Calculated band gaps of crystals that contain magnesium

Calculations with PBEsol in GPAW gave band gaps for 9 crystals that contain magnesium. The results are listed below. Unlike the other values, the mean atomic mass is fixed by the formula.

```
crystal	structure	mean atomic mass (u)	band gap (eV)
MgAg2GeTe4	Ama2	103	0.00
MgTe	NiAs type	76	0.83
LuYMgOs	F-43m	120	0.00
Mg4TeSeS2	P2/m	46	0.75
MgCo6Si6	P6/mmm	42	0.00
Mg3CdSe4	Amm2	63	1.80
Na2MgGeO4	C2/m	26	2.80
Mg2TiB6	Cmmm	18	0.00
Mg4HgSe4S	R3m	65	0.84
```

The mean atomic mass and the band gap show no clear relation in this table.